The following table covers 10 crystals of space group Amm2. Their volume per atom and formation energy are not measured values but results of r2SCAN calculations that I carried out with VASP 6.6.1. The mean atomic mass in the table is not a result of the calculations but follows from the chemical formula.

```
crystal       volume per atom (Å³)  mean atomic mass (u)  formation energy (eV/atom)
Ti3NbSi8                     14.36                    38                      −0.510
LiNi3Cu3Ge                   11.28                    56                      −0.070
TiIrSi4                      13.89                    59                      −0.241
Ba2ScTaO6                    14.13                    60                      −3.475
ZrTa3Si8                     15.32                    72                      −0.338
NbAlRu                       15.49                    74                      −0.405
Li6SbPTe8                    29.50                    76                      −0.556
ScPb2BiO6                    14.68                    76                      −1.777
AgRu5WMo                     14.38                   112                       0.147
Cd2Hg2TeSeS2                 28.94                   112                      −0.436
```

Crystals with a larger volume per atom mostly have a higher mean atomic mass as well. The tendency does not hold for NbAlRu and AgRu5WMo. The volume per atom is 15.49 Å³ for NbAlRu and 14.38 Å³ for AgRu5WMo, so it is larger for NbAlRu, whereas the mean atomic mass of NbAlRu (74 u) is lower than that of AgRu5WMo (112 u). Of the crystals in the table, Li6SbPTe8 has the largest volume per atom (29.50 Å³) and LiNi3Cu3Ge the smallest (11.28 Å³).